# Crystals that contain niobium: net spin moment per atom and density of states near the Fermi level

For 6 crystals that contain niobium, the table gives the net spin moment per atom and density of states near the Fermi level as obtained from WC calculations carried out with SIESTA. These calculations start from structures relaxed with PBE, not with the method used for the properties themselves. Unlike the other columns, the mean atomic mass needs no calculation. It is fixed by the formula alone.

| crystal | net moment per atom (μB) | mean atomic mass (u) | DOS within 0.2 eV of the Fermi level (states/eV per atom) |
|---|---|---|---|
| ZrTiNbO6 (P3m1) | 0.1 | 36 | 0.5 |
| TiNbO4 (I-4m2) | 0.1 | 34 | 0.6 |
| Nb2VN3 (Immm) | 0.2 | 46 | 0.6 |
| ZrNbCrN3 (I4mm) | 0.4 | 46 | 0.4 |
| NbFePb2O6 (P4/mmm) | 0.4 | 66 | 0.2 |
| NbMnP2 (P-3m1) | 0.5 | 52 | 0.6 |

As a rule, though not always, a crystal with a higher mean atomic mass also has a larger net spin moment per atom. NbFePb2O6 and NbMnP2 go against this trend. NbFePb2O6 has the higher mean atomic mass of the two (66 u against 52 u), yet its net spin moment per atom, 0.4 μB, is smaller than that of NbMnP2, 0.5 μB. If we separate the 3 crystals that contain oxygen from the others, their mean net spin moment per atom is 0.2 μB against 0.4 μB.

These results say nothing about whether all of the crystals can be made. A number of them exist only on paper.